Worked example: density of states near the Fermi level and surface energy of films with (100) faces

Below are 15 films with (100) faces. For each one the density of states near the Fermi level and surface energy were calculated with PBEsol, using Quantum ESPRESSO.

```
crystal          crystal structure    film  DOS within 0.2 eV of the Fermi level (states/eV per atom)  surface energy (J/m²)
ZrMoTe8(100)                  P422   6.5 Å                                                      0.774                    0.2
VSbTe4(100)                 Pmn2_1   5.4 Å                                                      0.517                    0.3
BaPd2As2(100)               I4/mmm   4.5 Å                                                      0.515                    0.7
Si5Ge3C2(100)                I-4m2   3.6 Å                                                      0.192                    0.9
CdAg3(100)                    Pnnm  10.0 Å                                                      0.393                    1.0
LaNi2As2(100)               P4/nmm   4.2 Å                                                      0.589                    1.1
CaSi(100)                     Cmcm   4.5 Å                                                      1.170                    1.1
NiCu2Sn(100)                Pmn2_1   4.3 Å                                                      0.614                    1.2
ZrTa2Ga9(100)                 C2/m  20.7 Å                                                      0.347                    1.4
TiSe(100)                     Pnma  12.8 Å                                                      0.962                    1.8
TiTa2Nb2N5(100)               C2/m  13.9 Å                                                      0.390                    1.9
Zr4CuAg(100)                  C2/m  11.4 Å                                                      1.438                    2.4
Ti2AlCo4Ag(100)               Cmmm  12.1 Å                                                      0.607                    2.5
Ta2W(100)                     Fmmm   4.8 Å                                                      0.843                    3.3
TaNbC2(100)                   C2/m   6.3 Å                                                      0.426                    3.5
```

The density of states near the Fermi level and the surface energy show no clear relation in this table. Zr4CuAg(100) has the highest density of states near the Fermi level in the table, 1.438 states/eV per atom. The lowest density of states near the Fermi level belongs to Si5Ge3C2(100), with 0.192 states/eV per atom.